For 7 crystals that contain magnesium, the band gap and effective hole mass were calculated with BLYP using SIESTA, and the results are collected in the table. The calculations started from crystal structures that had been relaxed with PBEsol. The mean atomic mass was derived from the formula of each crystal rather than calculated.

| crystal | band gap (eV) | hole mass (mₑ) | mean atomic mass (u) |
|---|---|---|---|
| Mg2SiO4 (P-3m1) | 4.95 | 3.44 | 20 |
| MgPb6Se7 (R-3m) | 0.45 | 0.13 | 130 |
| MgZnAlGa3O8 (R3m) | 3.32 | 2.56 | 32 |
| Mg2TiO4 (P-3m1) | 4.46 | 2.70 | 23 |
| Mg2AlGa3O8 (R-3m) | 3.64 | 1.49 | 29 |
| MgGeO3 (R-3) | 3.89 | 1.97 | 29 |
| Mg2GeO4 (P-3m1) | 3.58 | 4.63 | 26 |

Mg2GeO4 gave the largest effective hole mass of all the crystals listed (4.63 mₑ), and MgPb6Se7 gave the smallest effective hole mass (0.13 mₑ). The mean atomic mass and the effective hole mass mostly ran in opposite directions: crystals with a higher mean atomic mass generally showed a smaller effective hole mass. Against this tendency, MgZnAlGa3O8 had a higher mean atomic mass than Mg2AlGa3O8 (32 u against 29 u) but an effective hole mass that was larger (2.56 mₑ against 1.49 mₑ).